**Crystals of space group Pm-3m and their volume per atom and density**

For 11 crystals of space group Pm-3m, the table gives volume per atom and density. The values come from PET-MAD-S 1.6+D3(BJ) calculations run in UPET 0.3.1. The mean atomic mass follows directly from each formula and is not a result of the calculations.

```
crystal   volume per atom (Å³)  mean atomic mass (u)  density (g/cm³)
Ba3BiN                    32.9                 127.0              6.4
Ba3AsN                    30.6                 100.2              5.4
Ba3CaCl8                  30.4                  61.3              3.4
Ag4I3Cl                   26.7                 106.0              6.6
Ca3PCl3                   25.8                  36.8              2.4
Ca4SeS3                   23.5                  41.9              3.0
Rb3NaH4                   23.4                  35.4              2.5
Ca3NCl3                   21.8                  34.4              2.6
CsK3F4                    21.0                  40.8              3.2
Na3LiH4                   11.9                  10.0              1.4
SrB6                      10.3                  21.8              3.5
```

The density is highest for Ag4I3Cl and lowest for Na3LiH4, at 6.6 g/cm³ and 1.4 g/cm³ respectively. Crystals with a higher density mostly have a higher mean atomic mass as well. Compare SrB6 with Ca3PCl3. SrB6 has the higher density, 3.5 g/cm³ against 2.4 g/cm³, and still its mean atomic mass of 21.8 u is lower than the 36.8 u of Ca3PCl3. Although the atoms of Ca3PCl3 are heavier than those of SrB6, each takes up 25.8 Å³ against 10.3 Å³. Since density is mean atomic mass divided by volume per atom, this larger volume makes Ca3PCl3 the less dense crystal. For the 3 entries that contain barium, the mean density comes to 5.1 g/cm³, while the rest come to 3.1 g/cm³.